The following table gathers 6 single layers. For each of them, the band gap and effective electron mass were obtained by calculation with PBEsol+D3(BJ) in SIESTA.

```
crystal    band gap (eV)  electron mass (mₑ)
CaH2O2             4.234               0.627
MgH2O2             3.910               0.623
ZnH2O2             2.780               0.480
MgCdH4O4           2.894               0.458
CdH2O2             2.450               0.401
In4TeSe2S          1.559               0.198
```

The band gap spans a range from 1.559 eV for In4TeSe2S up to 4.234 eV for CaH2O2. Crystals with a larger effective electron mass tend to have a larger band gap as well, though the rule is not without exceptions. The tendency does not hold for ZnH2O2 and MgCdH4O4. Here the crystal with the larger effective electron mass, ZnH2O2 (0.480 mₑ against 0.458 mₑ), has the smaller band gap: 2.780 eV against 2.894 eV.